### Calculated mean nearest-neighbour distance and formation energy of crystals that contain tantalum

For 15 crystals that contain tantalum, the table lists mean nearest-neighbour distance and formation energy as calculated at the PBEsol level in VASP 6.6.1. The mean atomic mass column comes from the formula alone, not from the calculations.

```
crystal               mean atomic mass (u)  mean nearest-neighbour distance (Å)  formation energy (eV/atom)
TaSi3C4 (Pm)                         39.16                                1.814                       0.615
Ba2TaAsO6 (P4/mmm)                   62.65                                2.169                      -2.599
TaSbSe5 (Cmcm)                       99.65                                2.526                       0.022
YTaGe2O8 (I-4)                       45.26                                1.842                      -2.525
Ta2SO4 (C2/m)                        65.42                                1.971                      -2.233
TaRe3Te4S4 (R3m)                    114.85                                2.489                      -0.503
TiTa5C6 (P-3m1)                      85.39                                2.207                      -0.729
Na2SrTa2Te7 (I4/mmm)                115.72                                2.865                      -0.366
TaFePb2O6 (Fm-3m)                    74.72                                2.153                      -1.809
ZrTaV4 (F-43m)                       79.32                                2.674                      -0.009
ZrTa3C2 (C2/m)                      109.68                                2.194                      -0.611
TaPd (R-3m)                         143.69                                2.828                      -0.148
TaWMoP3 (R3)                         92.28                                2.460                      -0.741
Ta2S5 (Cmmm)                         74.60                                2.371                      -0.648
TaIrSi (Pnma)                       133.75                                2.477                      -0.858
```

The mean nearest-neighbour distance ranges from 1.814 Å for TaSi3C4 to 2.865 Å for Na2SrTa2Te7. As a rule, a larger mean nearest-neighbour distance goes with a higher mean atomic mass in this table, with some exceptions. ZrTaV4 goes against this. Its mean nearest-neighbour distance is larger than that of ZrTa3C2 (2.674 Å against 2.194 Å), yet its mean atomic mass is lower (79.32 u against 109.68 u). Ba2TaAsO6 and ZrTa3C2 have nearly the same mean nearest-neighbour distance (2.169 Å and 2.194 Å) but clearly different mean atomic mass (62.65 u and 109.68 u).